Exercise: outward shift of the neighbours, maximum shift of a host atom and gap between filled and empty levels of point defects in crystals that contain sulfur

We consider 14 point defects in crystals that contain sulfur. For each of them, outward shift of the neighbours, maximum shift of a host atom and gap between filled and empty levels were calculated with PBEsol, using the unnamed plane-wave code.

```
crystal     crystal structure                                                    defect  mean outward shift of neighbours (Å)  max. shift of a host atom (Å)  gap between filled and empty levels (eV)
Sb4Te2SeS3                  –         Te vacancy (6-fold site), sheet, cell of 19 atoms                                 −0.22                            0.5                                     0.000
Sn2SeS3                     –   Se-on-S antisite (site 1 of 3), sheet, cell of 36 atoms                                  0.01                            0.0                                     0.866
Mg2SnS3                  Immm                 S vacancy (site 2 of 2), cell of 29 atoms                                 −0.08                            0.4                                     0.335
InS                         –                        S vacancy, sheet, cell of 35 atoms                                 −0.25                            0.3                                     1.071
Cd3Hg2S5                  R3m                Cd vacancy (site 3 of 3), cell of 29 atoms                                 −0.13                            0.2                                     0.000
Sb4Te3S3                  P-1                Sb vacancy (6-fold site), cell of 29 atoms                                  0.13                            0.4                                     0.000
NaCrS2                   R-3m                              Na vacancy, cell of 27 atoms                                  0.01                            0.1                                     0.000
SnS2                        –                       Sn vacancy, sheet, cell of 35 atoms                                 −0.30                            0.8                                     0.896
Sr2MgB2S6                C2/m                              Sr vacancy, cell of 32 atoms                                  0.14                            1.1                                     1.802
Pb2SeS                   R-3m                       Pb-on-Se antisite, cell of 52 atoms                                  0.05                            0.1                                     0.000
Sn3Se3S                     –  Sn-on-Se antisite (2-fold site), sheet, cell of 28 atoms                                 −0.10                            0.4                                     0.134
Zn4SeS3                 P-43m                              Se vacancy, cell of 31 atoms                                 −0.39                            0.4                                     2.105
HfSn3SeS7                 R3m                 S vacancy (site 2 of 3), cell of 23 atoms                                  0.06                            0.5                                     0.213
Ga2Se2S                  Imm2                        Se-on-S antisite, cell of 45 atoms                                  0.04                            0.1                                     1.127
```

For the Sr vacancy in Sr2MgB2S6 the outward shift of the neighbours is 0.14 Å, the largest value in the table. For the Se vacancy in Zn4SeS3 it is −0.39 Å, the smallest value. Does the outward shift of the neighbours follow the gap between filled and empty levels? For these crystals, no clear pattern emerges.